The formation energy, minimum direct gap and density of crystals of space group P-6m2

The table below lists the formation energy, minimum direct gap and density of 6 crystals of space group P-6m2, as calculated with r2SCAN in VASP 6.6.1.

```json
[
  {"crystal": "La2LuAlO6", "formation energy (eV/atom)": -3.593, "minimum direct gap (eV)": 4.0, "density (g/cm³)": 6.420},
  {"crystal": "LiAl2AgO4", "formation energy (eV/atom)": -2.511, "minimum direct gap (eV)": 3.6, "density (g/cm³)": 4.665},
  {"crystal": "MgZnO2", "formation energy (eV/atom)": -2.291, "minimum direct gap (eV)": 2.5, "density (g/cm³)": 4.527},
  {"crystal": "Lu2BeP2S", "formation energy (eV/atom)": -1.193, "minimum direct gap (eV)": 1.7, "density (g/cm³)": 5.313},
  {"crystal": "KMgScH6", "formation energy (eV/atom)": -0.210, "minimum direct gap (eV)": 1.7, "density (g/cm³)": 2.071},
  {"crystal": "Zn2SeS", "formation energy (eV/atom)": -0.563, "minimum direct gap (eV)": 1.5, "density (g/cm³)": 5.682}
]
```

On the whole, the minimum direct gap is smaller where the formation energy is higher, though the tendency is not without exceptions. Compare KMgScH6 with Zn2SeS. The formation energy of KMgScH6 is −0.210 eV/atom, that of Zn2SeS −0.563 eV/atom, and yet the minimum direct gap of KMgScH6 (1.7 eV) is larger than that of Zn2SeS (1.5 eV). The mean formation energy is −2.798 eV/atom for the 3 crystals that contain oxygen and −0.655 eV/atom for the rest of the table.